The 15 point defects in crystals that contain phosphorus in the table below were treated with PBEsol in VASP, and their calculated maximum atomic spin moment and distance to the site's neighbours are listed.

| crystal | crystal structure | defect | max. spin moment of an atom (μB) | mean distance to neighbours (Å) |
|---|---|---|---|---|
| GdP | rock salt | 6.25% S | 6.799 | 2.84 |
| Cr5P4I4 | P3m1 | Te-doped, cell of 26 atoms | 2.690 | 2.68 |
| Mn3Ni3AsP2 | P-6 | 25% Bi | 2.483 | 2.62 |
| MnNiP | P-62m | 16.7% Se | 2.264 | 2.35 |
| Ga2In4Sb3P3 | P3m1 | 25% Ti | 0.715 | 2.46 |
| Al5As2P3 | R3m | Ti-doped, cell of 30 atoms | 0.690 | 2.45 |
| MoPO5 | P4/n | Sn-doped, cell of 28 atoms | 0.591 | 1.93 |
| K2BaMgP2O8 | P-3m1 | Sn-doped, cell of 42 atoms | 0.442 | 1.94 |
| CeP | rock salt | O-doped, cell of 32 atoms | 0.439 | 2.70 |
| CeRuPO | P4/nmm | 12.5% N | 0.436 | 2.28 |
| In2PO5 | P-1 | As-doped, cell of 32 atoms | 0.294 | 2.23 |
| Ca3P2O8 | R-3m | 25% Si | 0.213 | 1.63 |
| BPO4 | I-4 | 20% Zn | 0.113 | 1.88 |
| SrLiIn3P4 | P-43m | 16.7% Cd | 0.083 | 2.61 |
| BP | – | O-doped, sheet, cell of 32 atoms | 0.051 | 1.56 |

Broadly speaking, the maximum atomic spin moment follows the distance to the site's neighbours: where one is larger, the other is usually larger. The comparison of SrLiIn3P4 with 16.7% Cd with Sn-doped MoPO5 runs counter to this trend. Although SrLiIn3P4 with 16.7% Cd has the larger distance to the site's neighbours of the two (2.61 Å against 1.93 Å), its maximum atomic spin moment is smaller (0.083 μB against 0.591 μB). The largest maximum atomic spin moment in the table is that of GdP with 6.25% S (6.799 μB), and the smallest is that of O-doped BP (0.051 μB).